**Table of ionisation energy and band gap for single layers**

The following table holds calculated values. It gives the ionisation energy and band gap for 10 single layers. The calculations used HSE06 in the unnamed code. The crystal structures had been relaxed beforehand with a different method, r2SCAN+rVV10.

```json
[
  {"crystal": "MnSb2F12", "ionisation energy (eV)": 9.92, "band gap (eV)": 4.62},
  {"crystal": "ZnMoO4", "ionisation energy (eV)": 8.79, "band gap (eV)": 4.51},
  {"crystal": "PdN2O6", "ionisation energy (eV)": 8.32, "band gap (eV)": 3.65},
  {"crystal": "CoMoTeO6", "ionisation energy (eV)": 7.88, "band gap (eV)": 3.39},
  {"crystal": "PbO", "ionisation energy (eV)": 5.20, "band gap (eV)": 3.34},
  {"crystal": "Ag2WSe4", "ionisation energy (eV)": 5.59, "band gap (eV)": 1.87},
  {"crystal": "WMoTe4", "ionisation energy (eV)": 5.10, "band gap (eV)": 1.49},
  {"crystal": "ScInTe3", "ionisation energy (eV)": 5.65, "band gap (eV)": 1.27},
  {"crystal": "SnTe", "ionisation energy (eV)": 4.30, "band gap (eV)": 1.10},
  {"crystal": "Sn3Se3S", "ionisation energy (eV)": 5.16, "band gap (eV)": 0.79}
]
```

Crystals with a larger band gap mostly have a higher ionisation energy as well. PbO and ScInTe3 form an exception. PbO has the larger band gap of the two, with 3.34 eV against 1.27 eV. Its ionisation energy, however, is lower, with 5.20 eV against 5.65 eV.